For 14 crystals of space group P6_3/mmc, the table gives the volume per atom and maximum zone-centre phonon frequency without LO shift. These are calculated values, obtained with SevenNet-l3i5 in SevenNet 0.13.0.

```
crystal   volume per atom (Å³)  max. phonon at Γ, no LO shift (cm⁻¹)
NaLiO2                   10.83                                   814
HfMo2N3                  10.96                                   597
PdPtSi                   14.62                                   349
LiTlCo2                  14.81                                   324
Ta2Al3Ir                 15.57                                   596
Ti3Ga                    16.32                                   254
Ti3Al                    16.67                                   304
HfRe2                    17.43                                   271
Ti3In                    18.17                                   219
MgScGe                   19.58                                   274
InAu2                    19.67                                   135
LaAlSe3                  28.22                                   357
NaLiTe2                  28.60                                   161
BaTiTe3                  31.36                                   194
```

As a rule, the volume per atom is smaller where the maximum zone-centre phonon frequency without LO shift is higher, with some exceptions. The trend does not hold for LaAlSe3 and Ti3Ga. With 357 cm⁻¹ against 254 cm⁻¹, LaAlSe3 has the higher maximum zone-centre phonon frequency without LO shift, and still its volume per atom, at 28.22 Å³, is larger than that of Ti3Ga, at 16.32 Å³.